We calculated the formation energy, density and volume per atom for 13 crystals that contain palladium using r2SCAN in VASP, and the results are gathered in the table. The mean atomic mass in the table is taken from the formula, not from the calculations.

```
crystal	structure	mean atomic mass (u)	formation energy (eV/atom)	density (g/cm³)	volume per atom (Å³)
La3Pd2	R-3	125.9	-0.687	7.427	28.15
AlCuPd2	Heusler	75.8	-0.636	9.260	13.60
Pd3PtSi4	Cmc2_1	78.3	-0.568	8.755	14.86
Ni3Pd2RuSi3	Amm2	63.8	-0.563	8.615	12.30
TiPd	CsCl type	77.1	-0.466	8.141	15.74
CoNi5Pd2Si8	Pm	49.4	-0.462	6.516	12.58
Ta3Pd8Si	P-6m2	118.5	-0.278	12.670	15.53
Pd7Sb	Fm-3m	108.3	-0.236	11.557	15.57
Ag2Au3Pd4Sn3	P-3m1	132.4	-0.229	12.443	17.67
In3Ni2Cu3Pd4	P3m1	89.8	-0.214	10.150	14.70
Pd3Sn7	Im-3m	115.0	-0.192	8.414	22.70
Au3Pd	Pmmn	174.3	-0.084	17.127	16.90
Cu5PdSn6	P-3m1	94.7	-0.078	8.349	18.84
```

The mean atomic mass mostly follows the volume per atom. Crystals whose volume per atom is larger generally show a higher mean atomic mass. A case that breaks the pattern is Pd3Sn7. Its volume per atom of 22.70 Å³ is larger than the 16.90 Å³ of Au3Pd, and yet its mean atomic mass, at 115.0 u, is lower than the 174.3 u of Au3Pd. A further case is Cu5PdSn6 compared with Ta3Pd8Si: Cu5PdSn6 has a larger volume per atom, 18.84 Å³ against 15.53 Å³, but a mean atomic mass that is lower, 94.7 u against 118.5 u. For the 3 entries that contain nickel, the volume per atom averages 13.19 Å³. For all other entries the average is 17.96 Å³. At 28.15 Å³, La3Pd2 tops the table in volume per atom, while Ni3Pd2RuSi3 sits at the bottom with 12.30 Å³.

These results do not show that every listed crystal can be made. Several may exist only on paper.